Listed: volume per atom, formation energy and maximum zone-centre phonon frequency without LO shift of 18 crystals of three elements, computed with MACE-MPA-0 in MACE.

| crystal | structure | volume per atom (Å³) | formation energy (eV/atom) | max. phonon at Γ, no LO shift (cm⁻¹) |
|---|---|---|---|---|
| VCoS4 | Cmmm | 16.026 | -0.442 | 360.45 |
| AlCoRu | I4mm | 12.467 | -0.275 | 239.87 |
| Al3P2N | Imm2 | 16.741 | -0.787 | 594.16 |
| Ca2MgO3 | P-3m1 | 12.574 | -2.942 | 545.36 |
| ZnHgO2 | P3m1 | 15.138 | -0.878 | 519.03 |
| Ni6Pb2B | P-62m | 13.645 | 0.057 | 458.58 |
| Mg3Cu4O7 | R3m | 11.942 | -1.481 | 553.34 |
| Al2InN3 | Cmc2_1 | 12.111 | -0.923 | 692.34 |
| Ta2AlGa | Cmmm | 16.649 | -0.172 | 259.38 |
| LuBi2N3 | Immm | 15.954 | -0.132 | 416.49 |
| Ge2SnS3 | C2/m | 21.935 | -0.259 | 244.92 |
| MnGaFe | P6_3/mmc | 12.765 | -0.084 | 267.46 |
| FeNi2Te4 | spinel | 21.491 | -0.154 | 246.23 |
| Cu5SnO6 | P3m1 | 13.132 | -0.663 | 473.05 |
| Al2CS | P-4m2 | 15.302 | -0.601 | 647.62 |
| Co2NiCu | P-6m2 | 11.163 | 0.066 | 262.40 |
| Mn2Au3Ir3 | P-4m2 | 15.569 | 0.068 | 209.40 |
| YSc2N3 | Immm | 12.696 | -1.836 | 540.70 |

A higher maximum zone-centre phonon frequency without LO shift mostly goes with a lower formation energy here. Against this trend, the formation energy of Ni6Pb2B (0.057 eV/atom) is higher than that of AlCoRu (-0.275 eV/atom), even though the maximum zone-centre phonon frequency without LO shift of Ni6Pb2B (458.58 cm⁻¹) is higher than that of AlCoRu (239.87 cm⁻¹).

The 4 crystals that contain oxygen have a mean formation energy of -1.491 eV/atom, the others a mean of -0.391 eV/atom. Ca2MgO3 and Mg3Cu4O7 have nearly the same maximum zone-centre phonon frequency without LO shift (545.36 cm⁻¹ and 553.34 cm⁻¹), but their formation energy differs clearly: -2.942 eV/atom against -1.481 eV/atom. Mn2Au3Ir3 has the highest formation energy in the table, at 0.068 eV/atom. Ca2MgO3 has the lowest, at -2.942 eV/atom.